## Table of mean nearest-neighbour distance and surface energy for films with (11-20) faces

Calculated values of mean nearest-neighbour distance and surface energy are given below for 7 films with (11-20) faces. All were obtained with PET-OMat-S in UPET 0.3.1.

```
crystal         crystal structure    film  mean nearest-neighbour distance (Å)  surface energy (J/m²)
ZrTiN2(11-20)               P-6m2   6.2 Å                                2.047                   2.02
Ni2Pd(11-20)                P-3m1   6.5 Å                                2.441                   1.86
Mn2TeS(11-20)                 R3m   4.2 Å                                2.441                   0.27
FeCoNi(11-20)                P3m1   8.0 Å                                2.389                   2.20
Ga2SbAs(11-20)                R3m   6.3 Å                                2.531                   0.47
FeCo(11-20)               WC type   6.1 Å                                2.368                   2.32
Mg4SiGe(11-20)               R-3m  11.2 Å                                2.729                   0.77
```

The largest mean nearest-neighbour distance in the table is found for Mg4SiGe(11-20) (2.729 Å), the smallest for ZrTiN2(11-20) (2.047 Å). On the whole, the surface energy is lower where the mean nearest-neighbour distance is larger, although the tendency is not strict. One departure from this is found for Mg4SiGe(11-20) compared with Mn2TeS(11-20). The mean nearest-neighbour distance is larger for Mg4SiGe(11-20) (2.729 Å against 2.441 Å), but the surface energy is higher (0.77 J/m² against 0.27 J/m²).